### Summary: minimum optical phonon frequency and elastic constant C33 of crystals that contain yttrium

I calculated the minimum optical phonon frequency and elastic constant C33 of 13 crystals that contain yttrium with PET-OMAD-S, using UPET 0.3.1, and the values are collected below.

```
crystal    structure  min. optical phonon at Γ (cm⁻¹)  C33 (GPa)
NaYS2           R-3m                              126       73.2
NaYZnN2         I4mm                              121      271.1
YScInN3         I4mm                              112      266.0
YSc2Al2N5        R3m                              100      460.0
LuYO3           P3m1                               92      202.3
YSc2GaN4         R3m                               90      374.4
LaYS3           P3m1                               80       78.8
Y2ScGaN4         R3m                               79      347.9
YGa5N6         P-3m1                               67      433.1
YGaBiN3         P3m1                               44      268.2
Y2InPdGe4     P4/mmm                               29      141.6
YTaS2           R-3m                              -52      162.9
YAl4N5          I4/m                             -170      352.9
```

At the top of the range in elastic constant C33 is YSc2Al2N5 with 460.0 GPa, at the bottom NaYS2 with 73.2 GPa. The minimum optical phonon frequency and the elastic constant C33 do not appear to be related in any clear way here. LaYS3 and Y2ScGaN4 are almost equal in minimum optical phonon frequency, at 80 cm⁻¹ and 79 cm⁻¹. Their elastic constants C33, 78.8 GPa and 347.9 GPa, are clearly apart. Negative entries in the phonon table mark imaginary frequencies. They show that the structure is not stable in this form.